## Calculated values of Young's modulus, minimum direct gap and elastic constant C13 for crystals of two elements

We calculated the Young's modulus, minimum direct gap and elastic constant C13 of 6 crystals of two elements with PBEsol, using the unnamed plane-wave code, and collect the results in the table below.

```
crystal          Young's modulus (GPa)  minimum direct gap (eV)  C13 (GPa)
NbN (I4_1md)                     600.0                      0.6     154.42
Sc2O3 (R-3)                      212.6                      4.1      74.42
GeO2 (P3_221)                     59.6                      3.4      23.04
La2Se3 (P-3m1)                    44.2                      1.7      47.07
CdTe (wurtzite)                   37.0                      0.7      27.74
InI (NiAs type)                   14.1                      0.5      18.52
```

With a Young's modulus of 600.0 GPa, NbN stands at the upper end of the range, while InI, at 14.1 GPa, marks the lower end. The Young's modulus and the elastic constant C13 are positively correlated: where the Young's modulus is higher, the elastic constant C13 is usually higher too. For GeO2 and La2Se3 the trend is reversed: GeO2 has the higher Young's modulus of the two (59.6 GPa against 44.2 GPa), while its elastic constant C13 is lower (23.04 GPa against 47.07 GPa).